For 14 crystals of space group Pmm2, the minimum direct gap, volume per atom and formation energy were calculated with PBE+D3(BJ). The calculations were run in VASP 6.6.1, and the results are collected in the table below. The column of mean atomic masses is derived from the formula, not from the calculations.

| crystal | minimum direct gap (eV) | volume per atom (Å³) | formation energy (eV/atom) | mean atomic mass (u) |
|---|---|---|---|---|
| Y2HSe2I | 0.38 | 23.296 | -1.5892 | 77.28 |
| ZnCdTeSe | 0.44 | 25.475 | -0.3038 | 96.09 |
| La2HSe2I | 0.56 | 26.550 | -1.6598 | 93.94 |
| Ti2BrN2F | 0.60 | 14.820 | -1.8422 | 37.11 |
| Zr3HfSe8 | 0.72 | 25.793 | -1.2004 | 90.33 |
| W3MoTe8 | 0.73 | 24.239 | -0.1186 | 139.02 |
| W3MoTe4Se4 | 0.85 | 22.220 | -0.3360 | 122.81 |
| CdGeCl2O2 | 0.97 | 17.520 | -1.1491 | 47.99 |
| SrPbAsI | 1.13 | 45.312 | -0.6918 | 124.16 |
| LiAuICl | 1.30 | 26.148 | -0.8263 | 91.56 |
| TaReMo2S8 | 1.40 | 17.486 | -1.0067 | 67.96 |
| HfTiGe2O8 | 2.11 | 11.182 | -2.3390 | 41.63 |
| ZrHfTi2O8 | 2.26 | 10.513 | -3.2177 | 41.12 |
| MgCdI2Br2 | 2.40 | 35.779 | -1.1755 | 91.72 |

The minimum direct gap ranges from 0.38 eV for Y2HSe2I to 2.40 eV for MgCdI2Br2. There is no discernible relation between the minimum direct gap and the mean atomic mass in these data. A mean minimum direct gap of 0.59 eV is found for the 5 crystals that contain selenium. The rest of the table gives a mean of 1.43 eV. The minimum direct gap hardly separates Zr3HfSe8 (0.72 eV) from W3MoTe8 (0.73 eV). The mean atomic mass does, with 90.33 u against 139.02 u.